## Computed work function, density of states near the Fermi level and surface energy: films with (10-10) faces

For 9 films with (10-10) faces, work function, density of states near the Fermi level and surface energy were calculated with PBE, using Quantum ESPRESSO 7.5.

\begin{tabular}{lrrrrr}
\hline
crystal & crystal structure & film & work function (eV) & DOS within 0.2 eV of the Fermi level (states/eV per atom) & surface energy (J/m²) \\
\hline
ScVC2(10-10) & R-3m & 3.5 Å & 3.11 & 0.679 & 2.3 \\
TaNb5N6(10-10) & P-62m & 8.9 Å & 4.06 & 0.574 & 2.9 \\
TaNb3V2N6(10-10) & P-62m & 8.7 Å & 4.09 & 0.665 & 2.7 \\
HfGaRh(10-10) & P-62m & 12.5 Å & 4.19 & 0.649 & 1.9 \\
Fe2Si(10-10) & P-3m1 & 6.8 Å & 4.60 & 0.778 & 2.2 \\
CoRh(10-10) & R-3m & 4.6 Å & 4.74 & 1.445 & 2.2 \\
NiCu2Ag(10-10) & P-3m1 & 4.6 Å & 4.78 & 0.729 & 1.1 \\
Ni2Pd(10-10) & CdI2 type & 11.4 Å & 4.87 & 1.674 & 1.7 \\
InP(10-10) & NiAs type & 6.7 Å & 5.25 & 0.464 & 0.5 \\
\hline
\end{tabular}

Surface energy ranges from 0.5 J/m² for InP(10-10) to 2.9 J/m² for TaNb5N6(10-10). Crystals with a larger work function mostly have a lower surface energy. An exception: CoRh(10-10) has a larger work function than HfGaRh(10-10) (4.74 eV against 4.19 eV), while its surface energy is higher (2.2 J/m² against 1.9 J/m²). A similar work function need not mean a similar surface energy. CoRh(10-10) has 4.74 eV and 2.2 J/m², NiCu2Ag(10-10) has 4.78 eV and 1.1 J/m².